**Results for crystals that contain barium: minimum direct gap and mean nearest-neighbour distance**

Each of the 11 crystals that contain barium below is given with its minimum direct gap and mean nearest-neighbour distance. These were calculated with WC in GPAW 26.7.0.

```
crystal                    minimum direct gap (eV)  mean nearest-neighbour distance (Å)
Ba2ZrSnO6 (P4/mmm)                           3.596                                 2.24
BaTiO3 (P4mm)                                2.179                                 2.09
BaSiF6 (R-3m)                                7.663                                 1.84
BaSe (CsCl type)                             1.231                                 3.40
BaZrO3 (cubic perovskite)                    3.352                                 2.26
BaLiF3 (cubic perovskite)                    6.558                                 2.15
BaSe (rock salt)                             1.996                                 3.28
BaTiF6 (R-3m)                                4.636                                 1.98
BaIF (P4/nmm)                                3.770                                 2.97
BaSnO3 (cubic perovskite)                    1.339                                 2.23
BaSnTe2 (R-3m)                               1.189                                 3.27
```

The mean nearest-neighbour distance and the minimum direct gap tend to run opposite. A larger mean nearest-neighbour distance usually comes with a smaller minimum direct gap. Not every pair fits. For BaIF the mean nearest-neighbour distance is 2.97 Å, for BaTiO3 it is 2.09 Å, so BaIF has the larger mean nearest-neighbour distance. Its minimum direct gap, 3.770 eV, is still larger than that of BaTiO3, 2.179 eV. BaZrO3 and BaSnO3 likewise do not follow the tendency. With 2.26 Å, the mean nearest-neighbour distance of BaZrO3 is larger than the 2.23 Å of BaSnO3. Its minimum direct gap of 3.352 eV is nonetheless larger than 1.339 eV. Averaged over the 4 crystals that contain fluorine, the minimum direct gap is 5.657 eV. For the others it is 2.126 eV. Of these crystals, BaSiF6 has the largest minimum direct gap, at 7.663 eV. BaSnTe2 has the smallest minimum direct gap, at 1.189 eV.